For 10 crystals of three elements, the table gives the volume per atom, formation energy and density as calculated with PBEsol in VASP. Mean atomic masses are taken from the formulas, not from the calculations.

| crystal | volume per atom (Å³) | formation energy (eV/atom) | mean atomic mass (u) | density (g/cm³) |
|---|---|---|---|---|
| In3Sb2As (Cmc2_1) | 32.4 | −0.1006 | 110.48 | 5.67 |
| Ge2Pb5C3 (R3m) | 22.7 | 1.0860 | 121.73 | 8.92 |
| NbAg5Sn2 (Pmm2) | 18.3 | 0.0851 | 108.71 | 9.88 |
| TaNbP2 (P-6) | 17.6 | −0.4555 | 83.95 | 7.91 |
| Ga6CuPt (P-6m2) | 16.7 | −0.1166 | 84.62 | 8.42 |
| Nb4AsP3 (Pmm2) | 15.9 | −1.0106 | 67.43 | 7.03 |
| TaSiGe (P4mm) | 15.1 | −0.3748 | 93.89 | 10.29 |
| Fe2PdPt (Pmm2) | 13.3 | −0.1090 | 103.30 | 12.92 |
| HfNb3O8 (Immm) | 11.9 | −2.8439 | 48.77 | 6.83 |
| CoNi3H4 (Pm-3m) | 6.1 | −0.0997 | 29.88 | 8.07 |

In the table, the largest volume per atom belongs to In3Sb2As (32.4 Å³) and the smallest volume per atom to CoNi3H4 (6.1 Å³). Where the mean atomic mass is higher, the volume per atom is mostly larger as well. Fe2PdPt runs against this tendency: its mean atomic mass is higher than that of TaNbP2 (103.30 u vs. 83.95 u), but its volume per atom is smaller (13.3 Å³ vs. 17.6 Å³).